Results for crystals of space group Imm2: band gap, effective electron mass and effective hole mass

Below are 6 crystals of space group Imm2. For each, the band gap, effective electron mass and effective hole mass were calculated with LDA, using CP2K. Before these calculations, all structures were relaxed with PBE.

| crystal | band gap (eV) | electron mass (mₑ) | hole mass (mₑ) |
|---|---|---|---|
| InBiTeS2 | 1.054 | 0.87 | 1.3 |
| Mg3Zn5O8 | 1.451 | 0.23 | 0.9 |
| Si3GeSn4O16 | 1.262 | 0.23 | 1.6 |
| SiGe3Sn4O16 | 0.722 | 0.18 | 1.5 |
| Ga5AsP4 | 0.952 | 0.07 | 0.2 |
| MgCd4Te5 | 0.700 | 0.06 | 0.2 |

The effective electron mass reaches its maximum for InBiTeS2 and its minimum for MgCd4Te5. The two values are 0.87 mₑ and 0.06 mₑ. A trend is visible. Crystals with a larger effective electron mass mostly show a larger band gap. Compare InBiTeS2 and Mg3Zn5O8. The effective electron mass of InBiTeS2 is larger, at 0.87 mₑ against 0.23 mₑ. Yet its band gap is smaller: 1.054 eV against 1.451 eV.